Table of band gap on the k-point mesh and maximum atomic spin moment for crystals that contain rubidium

Here you find calculated band gap on the k-point mesh and maximum atomic spin moment for 11 crystals that contain rubidium. The method is r2SCAN, and the program is VASP 6.6.1. The crystal structures were relaxed beforehand with another method, PBE+U. Zero stands for any gap under 0.1 eV. The mean atomic mass is taken from the formula. It is not a result of the calculations.

| crystal | structure | mean atomic mass (u) | gap on the k-point mesh (eV) | max. spin moment of an atom (μB) |
|---|---|---|---|---|
| Cs2RbFeF5 | P4/mbm | 55.79 | 2.2 | 3.70 |
| Cs2RbVF7 | P4/mbm | 48.66 | 0.8 | 0.96 |
| RbNiSO4 | P2_1 | 34.32 | 1.3 | 0.99 |
| RbBaVO3 | Cmce | 53.62 | 1.2 | 1.70 |
| Rb2Zn4Ni2O7 | P4_2/mnm | 44.12 | 0.0 | 1.65 |
| Rb2K2Co3O6 | C2/m | 40.15 | 0.1 | 1.57 |
| Rb2Nb4Mn2O13 | C2/m | 40.97 | 1.4 | 4.51 |
| RbLiMnO3 | Cmcm | 32.56 | 1.1 | 2.70 |
| RbV4O10 | C2/m | 29.95 | 0.0 | 0.43 |
| RbCrCdF6 | Imma | 40.43 | 2.8 | 2.86 |
| Rb3Ni2O4 | Cc | 48.64 | 0.8 | 1.78 |

Compare the band gap on the k-point mesh and maximum atomic spin moment columns. Mostly, where the band gap on the k-point mesh is larger, the maximum atomic spin moment is larger too. Not all crystals follow it. RbNiSO4 has a larger band gap on the k-point mesh than Rb3Ni2O4, 1.3 eV versus 0.8 eV. Its maximum atomic spin moment, however, is smaller: 0.99 μB versus 1.78 μB. Cs2RbVF7 and Rb2Zn4Ni2O7 are also an exception. Cs2RbVF7 has the larger band gap on the k-point mesh (0.8 eV against 0.0 eV). But its maximum atomic spin moment is smaller: 0.96 μB against 1.65 μB. The maximum atomic spin moment spans from 0.43 μB for RbV4O10 to 4.51 μB for Rb2Nb4Mn2O13.